Calculated maximum atomic spin moment, volume per atom and formation energy of crystals that contain molybdenum

The table covers 8 crystals that contain molybdenum. Their maximum atomic spin moment, volume per atom and formation energy were obtained from calculations with PBE in VASP. The column for mean atomic mass is derived from the formula alone.

| crystal | structure | max. spin moment of an atom (μB) | mean atomic mass (u) | volume per atom (Å³) | formation energy (eV/atom) |
|---|---|---|---|---|---|
| Fe2WMoO8 | P2 | 3.6 | 43 | 11.13 | -1.73 |
| Mn9Mo4As | P6_3/mmc | 2.9 | 68 | 14.64 | 0.35 |
| Fe3MoB3 | Cmcm | 1.8 | 42 | 9.24 | -0.30 |
| Mn2Mo4C | Fd-3m | 1.4 | 72 | 13.08 | -0.02 |
| TiCr2Mo3N6 | P-31m | 1.2 | 44 | 9.44 | -0.65 |
| CoIrW5Mo | Pmm2 | 0.9 | 158 | 15.35 | 0.06 |
| Cr22MoC6 | Fm-3m | 0.0 | 45 | 10.23 | -0.05 |
| Ni3Mo3C | Fd-3m | 0.0 | 68 | 12.02 | -0.07 |

Crystals with a higher mean atomic mass tend to have a higher formation energy as well. Mn2Mo4C and Mn9Mo4As do not follow this: Mn2Mo4C has the higher mean atomic mass (72 u against 68 u), but its formation energy is lower (-0.02 eV/atom against 0.35 eV/atom). Of all entries, the formation energy is highest for Mn9Mo4As, at 0.35 eV/atom, and lowest for Fe2WMoO8, at -1.73 eV/atom. Densities from PBE are usually slightly low, because its volumes are usually slightly large.